Listed here are 13 crystals that contain copper with their Poisson's ratio and volume per atom, as calculated with MACE-MPA-0 in MACE. I did not calculate the mean atomic mass: it follows from the formula alone. Whether all of these crystals can actually be made is not something such calculations reveal, and some exist only on paper.

| crystal | structure | mean atomic mass (u) | Poisson's ratio | volume per atom (Å³) |
|---|---|---|---|---|
| Al7Co2Ni2Cu4 | P3m1 | 45.22 | 0.32 | 14.104 |
| Zn2CdCuO4 | Pm | 46.34 | 0.39 | 13.258 |
| AlNiCu | I4mm | 49.74 | 0.38 | 12.070 |
| InCuSnO4 | Imma | 51.58 | 0.39 | 13.305 |
| BaSrCuO3 | C2/m | 56.08 | 0.28 | 16.224 |
| Ni3Cu4 | I4/mmm | 61.47 | 0.32 | 11.522 |
| CdCu2SnSeS3 | Cm | 66.67 | 0.34 | 22.621 |
| Ba4ZnCu2HgO8 | I4/mmm | 66.90 | 0.33 | 18.488 |
| CoCuRu | I4mm | 74.52 | 0.30 | 12.260 |
| Ni2CuSn | Heusler | 74.91 | 0.41 | 13.331 |
| CuI | zinc blende | 95.22 | 0.34 | 28.159 |
| Cu4Hg2GeSnTe8 | Amm2 | 116.72 | 0.33 | 30.619 |
| Ti3Ta2CuPt4 | P4mm | 134.94 | 0.33 | 15.644 |

Of the crystals listed, Ni2CuSn has the highest Poisson's ratio, 0.41, and BaSrCuO3 the lowest, 0.28. The volume per atom does not follow the Poisson's ratio in any clear way here. Taking only the 4 crystals that contain tin, I get a mean Poisson's ratio of 0.37. For the rest the mean is 0.33.